I ran PET-MAD-S 1.6 calculations in UPET 0.3.1 for 11 crystals that contain arsenic, and the table collects the resulting formation energy, shear modulus and Debye temperature.

```
crystal       structure  formation energy (eV/atom)  shear modulus (GPa)  elastic Debye temperature (K)
Zn6Sb3As           R-3m                       0.046                 15.4                            190
InBAsP             P3m1                       0.028                 48.0                            383
In5Sb4As          I-4m2                      -0.255                 22.2                            205
KSn2As2            R-3m                      -0.346                 18.1                            207
Ga4SbAs2P          P3m1                      -0.361                 39.5                            320
AlGa2As2P          P3m1                      -0.531                 42.5                            368
Al4SbAsP2           R3m                      -0.531                 38.1                            395
Al2Ga4As3P3          P1                      -0.535                 43.7                            384
CaMg2AsN           C2/m                      -0.925                 41.7                            460
Nb2AsP               P1                      -0.946                 93.5                            465
Ba2Cd2BiAsF2       P4mm                      -2.033                 22.2                            205
```

Of all the crystals in the table, Nb2AsP has the highest shear modulus, 93.5 GPa. The lowest shear modulus, 15.4 GPa, belongs to Zn6Sb3As. I see a general tendency for the shear modulus to be higher when the Debye temperature is higher. It is a tendency, not a law. The tendency does not hold for Al4SbAsP2 compared with AlGa2As2P. Although the Debye temperature of Al4SbAsP2 is higher (395 K against 368 K), its shear modulus, 38.1 GPa, is lower than the 42.5 GPa of AlGa2As2P. A second exception involves CaMg2AsN and InBAsP: CaMg2AsN has the higher Debye temperature (460 K against 383 K), yet its shear modulus of 41.7 GPa is lower than the 48.0 GPa of InBAsP. For CaMg2AsN and Nb2AsP, the Debye temperatures of 460 K and 465 K are practically the same, while the shear moduli of 41.7 GPa and 93.5 GPa differ clearly. The 6 crystals that contain phosphorus have a mean shear modulus of 50.9 GPa, the others one of 23.9 GPa.